**Table of density and density of states near the Fermi level for a set of crystals of space group P-3m1**

For this screening we calculated the density and density of states near the Fermi level of 9 crystals of space group P-3m1 using PBEsol as implemented in GPAW, and the results are collected in the table. The mean atomic mass in the table is not a calculated result but follows directly from each formula.

\begin{tabular}{lrrr}
\hline
crystal & mean atomic mass (u) & density (g/cm³) & DOS within 0.2 eV of the Fermi level (states/eV per atom) \\
\hline
Al2Ga & 41 & 4.089 & 0.386 \\
CoAuSn2 & 123 & 10.809 & 0.554 \\
Hg3Sb2 & 169 & 10.573 & 0.426 \\
ZrTi2C3 & 37 & 5.687 & 0.152 \\
Hf2NbN3 & 82 & 12.249 & 0.337 \\
Ti5VC4 & 34 & 4.779 & 0.427 \\
Sr2NbAsTe6 & 111 & 6.015 & 0.462 \\
HfCrN2 & 65 & 10.392 & 0.344 \\
Cu3Pt2 & 116 & 12.962 & 0.901 \\
\hline
\end{tabular}

- The density spans from 4.089 g/cm³ for Al2Ga up to 12.962 g/cm³ for Cu3Pt2.
- Crystals with a higher mean atomic mass mostly have a higher density as well, though the trend is not strict.
- Not every crystal fits, though. Hg3Sb2 has a mean atomic mass of 169 u against 82 u for Hf2NbN3, but its density, at 10.573 g/cm³, is lower than the 12.249 g/cm³ of Hf2NbN3.
- Although the atoms of Hg3Sb2 are heavier than those of Hf2NbN3, Hg3Sb2 is less dense. This comes down to space: the volume per atom is 26.6 Å³ for Hg3Sb2 and 11.1 Å³ for Hf2NbN3.